This table gives calculated values of the longitudinal speed of sound and transverse speed of sound for 13 crystals of four elements. The calculations were carried out with PET-OMAD-S in UPET 0.3.1. Unlike the other columns, the mean atomic mass is not calculated but is fixed by the chemical formula.

<table>
<tr><th>crystal</th><th>structure</th><th>mean atomic mass (u)</th><th>longitudinal speed of sound (km/s)</th><th>transverse speed of sound (km/s)</th></tr>
<tr><td>Mg5TeSe2S2</td><td>Cm</td><td>47.1</td><td>5.54</td><td>3.270</td></tr>
<tr><td>CsKPtC2</td><td>P2/c</td><td>78.2</td><td>3.54</td><td>1.875</td></tr>
<tr><td>Cs3KPd2Cl8</td><td>Fmmm</td><td>66.7</td><td>2.55</td><td>1.476</td></tr>
<tr><td>Zn4TeSe2S</td><td>C2/m</td><td>72.4</td><td>4.23</td><td>2.314</td></tr>
<tr><td>Sc4AlInN6</td><td>Pmmm</td><td>33.8</td><td>8.60</td><td>5.087</td></tr>
<tr><td>ZnH4SN2</td><td>P2_1</td><td>16.2</td><td>4.42</td><td>2.550</td></tr>
<tr><td>PdPtPbSb</td><td>P3m1</td><td>157.6</td><td>3.47</td><td>1.554</td></tr>
<tr><td>Si8Ge2SnC</td><td>P1</td><td>41.7</td><td>6.53</td><td>3.689</td></tr>
<tr><td>ScAl2BiN4</td><td>R-3m</td><td>45.5</td><td>7.20</td><td>4.115</td></tr>
<tr><td>Cd2HgTe2Se</td><td>P3m1</td><td>126.6</td><td>3.08</td><td>1.462</td></tr>
<tr><td>NaScTeS</td><td>R3m</td><td>56.9</td><td>4.41</td><td>2.566</td></tr>
<tr><td>Zn2GeSnAs4</td><td>Pc</td><td>77.7</td><td>4.38</td><td>2.445</td></tr>
<tr><td>Li2Ga2Se3S</td><td>Cm</td><td>52.8</td><td>3.82</td><td>1.982</td></tr>
</table>

The highest longitudinal speed of sound in the table belongs to Sc4AlInN6 (8.60 km/s), while Cs3KPd2Cl8 has the lowest (2.55 km/s). The longitudinal speed of sound and the transverse speed of sound tend to rise together: most crystals with a higher longitudinal speed of sound also have a higher transverse speed of sound. The comparison of ZnH4SN2 with NaScTeS runs against this pattern. Although ZnH4SN2 has a higher longitudinal speed of sound (4.42 km/s versus 4.41 km/s), its transverse speed of sound of 2.550 km/s is lower than that of NaScTeS (2.566 km/s). The 3 crystals that contain nitrogen have a mean longitudinal speed of sound of 6.74 km/s, compared with 4.16 km/s for the others.